### Calculated elastic constant C11, lattice parameter a, transverse speed of sound and elastic constant C44 of crystals with the rock-salt structure

This entry gives the calculated elastic constant C11, lattice parameter a, transverse speed of sound and elastic constant C44 for 19 crystals with the rock-salt structure, obtained with MACE-MPA-0 in MACE.

| crystal | C11 (GPa) | a (Å) | transverse speed of sound (km/s) | C44 (GPa) |
|---|---|---|---|---|
| InN | 275.3 | 4.694 | 3.37 | 106.37 |
| SnTe | 97.2 | 6.397 | 1.82 | 11.72 |
| GaP | 204.8 | 5.125 | 3.34 | 41.41 |
| YAs | 171.2 | 5.844 | 3.03 | 39.40 |
| NdSe | 171.3 | 5.978 | 1.97 | 10.88 |
| EuTe | 94.8 | 6.526 | 1.91 | 16.68 |
| NaF | 76.1 | 4.741 | 3.27 | 27.78 |
| NaCl | 42.8 | 5.714 | 2.59 | 12.42 |
| GeS | 156.3 | 5.456 | 2.74 | 19.58 |
| MgO | 265.5 | 4.257 | 5.74 | 135.87 |
| ScAs | 186.0 | 5.491 | 3.41 | 45.22 |
| CaO | 202.1 | 4.832 | 4.79 | 78.37 |
| GeTe | 143.2 | 6.009 | 2.29 | 17.91 |
| HfC | 570.0 | 4.651 | 4.04 | 200.57 |
| TaC | 746.0 | 4.470 | 3.86 | 182.46 |
| LaAs | 145.5 | 6.203 | 2.68 | 33.03 |
| ThN | 292.2 | 5.186 | 2.65 | 76.30 |
| BaO | 113.8 | 5.591 | 2.42 | 32.24 |
| YP | 215.3 | 5.669 | 3.77 | 47.90 |

At 5.74 km/s, the transverse speed of sound of MgO is the highest in the table. The lowest transverse speed of sound belongs to SnTe, with 1.82 km/s. The elastic constant C44 and the transverse speed of sound mostly rise together: a higher elastic constant C44 usually comes with a higher transverse speed of sound. ThN runs against this trend. Its elastic constant C44 is higher than that of NaF (76.30 GPa against 27.78 GPa), yet its transverse speed of sound is lower (2.65 km/s against 3.27 km/s).